## Calculated density of states near the Fermi level and elastic constant C13 of crystals that contain vanadium

Listed here are 12 crystals that contain vanadium with their density of states near the Fermi level and elastic constant C13, calculated with PBEsol in the unnamed plane-wave code. The mean atomic mass needs no calculation. It follows from the formula. The calculations say nothing about whether each of these crystals can be made. Some are known only on paper.

```
crystal          mean atomic mass (u)  DOS within 0.2 eV of the Fermi level (states/eV per atom)  C13 (GPa)
V2GaC (R3m)                        46                                                       0.52        116
VGaC2 (P3m1)                       36                                                       0.28         91
V3Ni2 (I4/mmm)                     54                                                       0.91        149
VAl2Mo5 (P-4m2)                    73                                                       0.34        125
Ta3VC2 (P3m1)                     103                                                       0.33        141
V7Ni (I4/mmm)                      52                                                       0.96        151
TaVWC2 (R3m)                       88                                                       0.60        231
TiVMoC2 (R3m)                      44                                                       0.41        156
TiV2C2 (R-3m)                      35                                                       0.36        131
TiVCN (P4mm)                       31                                                       0.53        141
ZrVC2 (P-6m2)                      42                                                       0.35         85
VMoC2 (R-3m)                       43                                                       0.56        234
```

In general, a higher density of states near the Fermi level goes with a higher elastic constant C13, with some exceptions. An exception is V2GaC. Its density of states near the Fermi level is higher than that of Ta3VC2 (0.52 states/eV per atom against 0.33 states/eV per atom), but its elastic constant C13 is lower: 116 GPa against 141 GPa. A second deviation occurs for V7Ni and VMoC2. Although the density of states near the Fermi level of V7Ni is higher (0.96 states/eV per atom against 0.56 states/eV per atom), its elastic constant C13 is lower (151 GPa against 234 GPa). At 234 GPa, the elastic constant C13 of VMoC2 is the highest in the set. The elastic constant C13 of ZrVC2 is the lowest, at 85 GPa.